**Calculated volume per atom and shear modulus of crystals of space group Imm2**

For 12 crystals of space group Imm2, we calculated the volume per atom and shear modulus with PBEsol, using GPAW, and collect the results in the following table.

<table>
<tr><th>crystal</th><th>volume per atom (Å³)</th><th>shear modulus (GPa)</th></tr>
<tr><td>Nb2AsP</td><td>16.33</td><td>107.97</td></tr>
<tr><td>GaIn2Sb3</td><td>32.27</td><td>23.66</td></tr>
<tr><td>TaNbP2</td><td>15.52</td><td>119.59</td></tr>
<tr><td>TaNbN2</td><td>10.63</td><td>244.21</td></tr>
<tr><td>NaLi5S3</td><td>16.75</td><td>24.70</td></tr>
<tr><td>Al2InSb3</td><td>30.67</td><td>26.27</td></tr>
<tr><td>TaNbAsP</td><td>16.29</td><td>110.16</td></tr>
<tr><td>Al2InP3</td><td>21.95</td><td>40.82</td></tr>
<tr><td>Al2InAs3</td><td>24.49</td><td>34.81</td></tr>
<tr><td>ZnCdHgTe3</td><td>31.95</td><td>16.78</td></tr>
<tr><td>ZnCd2S3</td><td>22.66</td><td>22.29</td></tr>
<tr><td>TaVP2</td><td>14.31</td><td>118.87</td></tr>
</table>

Looking down the table, one sees that the shear modulus mostly runs opposite to the volume per atom: crystals with a larger volume per atom usually have a lower shear modulus. Al2InSb3 is an exception to this trend: its volume per atom is larger than that of ZnCd2S3 (30.67 Å³ against 22.66 Å³), yet its shear modulus is higher (26.27 GPa against 22.29 GPa). The comparison of Al2InAs3 with NaLi5S3 gives a further counterexample. The volume per atom is larger for Al2InAs3 (24.49 Å³) than for NaLi5S3 (16.75 Å³), while the shear modulus is higher for Al2InAs3 (34.81 GPa) than for NaLi5S3 (24.70 GPa).